Table of minimum optical phonon frequency, elastic constant C33 and elastic constant C11 for crystals of four elements

All values in the table below are results of calculations with PBEsol in GPAW. They give the minimum optical phonon frequency, elastic constant C33 and elastic constant C11 of 14 crystals of four elements.

\begin{tabular}{lrrrr}
\hline
crystal & structure & min. optical phonon at Γ (cm⁻¹) & C33 (GPa) & C11 (GPa) \\
\hline
YTaSi2O8 & I-4m2 & 111 & 485.4 & 404.5 \\
GaBSbAs & R3m & 69 & 192.7 & 167.2 \\
Zn3TeSeS & P3m1 & 42 & 117.4 & 106.1 \\
Zn4Te2SeS & P3m1 & 34 & 115.8 & 94.9 \\
ZnPbAsP & P3m1 & 34 & 113.7 & 94.0 \\
In4SbAs2P & I-42m & 47 & 77.7 & 78.8 \\
CaAgTeF & P4/nmm & 56 & 76.5 & 101.8 \\
ScSnSe2I & I-4m2 & 26 & 76.4 & 52.8 \\
Sn2PbTe2Se & P3m1 & 34 & 71.0 & 88.2 \\
BaSrZnAs2 & P3m1 & 59 & 42.8 & 78.2 \\
CsBa2AsBr2 & P-6m2 & 33 & 42.2 & 36.6 \\
RbZrFeAs2 & I-4m2 & 64 & 40.2 & 72.2 \\
NaMg2AlSe4 & I-42m & 63 & 34.9 & 66.1 \\
Rb2Mg2SbP & P4mm & 64 & 34.0 & 60.7 \\
\hline
\end{tabular}

The elastic constant C33 and the elastic constant C11 tend to rise together across the table. An exception is ScSnSe2I compared with RbZrFeAs2. Although ScSnSe2I has the higher elastic constant C33, 76.4 GPa against 40.2 GPa, its elastic constant C11 of 52.8 GPa is lower than the 72.2 GPa of RbZrFeAs2. The tendency is also violated by ZnPbAsP relative to CaAgTeF. With 113.7 GPa, the elastic constant C33 of ZnPbAsP is higher than the 76.5 GPa of CaAgTeF, whereas the elastic constant C11 of ZnPbAsP is lower, at 94.0 GPa against 101.8 GPa.